A table of minimum direct gap and lattice parameter a for crystals of space group R3

The following table collects minimum direct gap and lattice parameter a for 16 crystals of space group R3. These are calculated values, obtained with AM05 using SIESTA. Unlike the other columns, the mean atomic mass does not come from the calculations but from the formula of each crystal.

| crystal | minimum direct gap (eV) | a (Å) | mean atomic mass (u) |
|---|---|---|---|
| Mg2SiGeO6 | 3.38 | 4.98 | 24.53 |
| Li2BiPO6 | 1.15 | 5.13 | 34.98 |
| Ga2BN3 | 2.61 | 5.16 | 32.05 |
| Li2TaNbO6 | 3.42 | 5.17 | 38.37 |
| Mg2HfGeO6 | 3.96 | 5.19 | 39.57 |
| Zn2GeSnO6 | 1.19 | 5.20 | 41.81 |
| Mg2ZrGeO6 | 4.03 | 5.20 | 30.85 |
| Li2VBiO6 | 0.93 | 5.26 | 36.98 |
| Li2ZrMoO6 | 3.11 | 5.26 | 29.70 |
| Li2NbBiO6 | 1.29 | 5.40 | 41.18 |
| Li2BiSbO6 | 1.48 | 5.43 | 44.06 |
| AlGa2N3 | 2.63 | 5.49 | 34.74 |
| MgTiBi2O6 | 2.61 | 5.60 | 58.61 |
| MgHfBi2O6 | 3.04 | 5.72 | 71.67 |
| MgSnBi2O6 | 3.13 | 5.74 | 65.70 |
| Ga2InN3 | 0.87 | 5.75 | 49.38 |

There is a tendency in the table for the lattice parameter a to be larger where the mean atomic mass is higher. We should not read too much into this tendency. For Zn2GeSnO6 the mean atomic mass is 41.81 u and for AlGa2N3 it is 34.74 u, so Zn2GeSnO6 has the higher mean atomic mass. Its lattice parameter a, however, is smaller, at 5.20 Å against 5.49 Å. The tendency does not hold for Li2TaNbO6 and Li2ZrMoO6 either. Of the two, Li2TaNbO6 has the higher mean atomic mass, 38.37 u against 29.70 u for Li2ZrMoO6, while its lattice parameter a, 5.17 Å, is smaller than the 5.26 Å found for Li2ZrMoO6. The lattice parameter a ranges from 4.98 Å for Mg2SiGeO6 to 5.75 Å for Ga2InN3. Among the crystals, 4 contain germanium. Their mean lattice parameter a is 5.14 Å, against 5.43 Å for the other crystals.